# Crystals of space group Cm: volume per atom and density

Below are the volume per atom and density of 15 crystals of space group Cm. They were calculated with SevenNet-l3i5. The program was SevenNet. Mean atomic mass comes directly from the formula. The calculations do not produce it.

```
crystal         mean atomic mass (u)  volume per atom (Å³)  density (g/cm³)
ZnCd2Hg3Te3Se3                125.97                 32.33             6.47
In2Ge2Te4S                    101.93                 30.30             5.59
ZnGeO3                         37.20                 11.45             5.39
Cd6Te3Se2S                    103.94                 32.36             5.33
Al3AgSn                        61.51                 19.18             5.33
Si3Sn6Pb                      100.37                 31.63             5.27
AlGa2InSb4                     96.04                 31.42             5.08
MnCdTeSe                       93.48                 30.61             5.07
Cd6TeSe2S3                     88.02                 28.97             5.04
Al2GaInN4                      36.82                 12.14             5.04
Al3Ga5N8                       33.85                 11.31             4.97
Al2Ga2InSb4As                  87.02                 29.85             4.84
MgCdTe2                        97.98                 35.48             4.59
Al2GaN3                        27.62                 10.98             4.18
Al2GaB2N5                      21.53                  8.82             4.06
```

The density ranges from 4.06 g/cm³ for Al2GaB2N5 to 6.47 g/cm³ for ZnCd2Hg3Te3Se3. Crystals with a higher mean atomic mass mostly have a higher density as well. Compare MgCdTe2 with ZnGeO3. The mean atomic mass is higher for MgCdTe2 (97.98 u against 37.20 u). The density is lower for MgCdTe2 (4.59 g/cm³ against 5.39 g/cm³). This runs against the tendency. MgCdTe2 has heavier atoms than ZnGeO3. One might expect it to be denser. Yet its volume per atom is 35.48 Å³, while that of ZnGeO3 is 11.45 Å³. Because density is mean atomic mass over volume per atom, the extra room makes MgCdTe2 less dense. MnCdTeSe and Al3AgSn form another exception. MnCdTeSe has the higher mean atomic mass, at 93.48 u against 61.51 u. Yet its density is lower, at 5.07 g/cm³ against 5.33 g/cm³. For MnCdTeSe, the volume per atom is 30.61 Å³. For Al3AgSn, it is 19.18 Å³. This gap in volume makes MnCdTeSe less dense, even with its heavier atoms. Density is simply mean atomic mass over volume per atom. The 4 crystals that contain nitrogen have a mean density of 4.56 g/cm³. The remaining crystals have a mean of 5.27 g/cm³.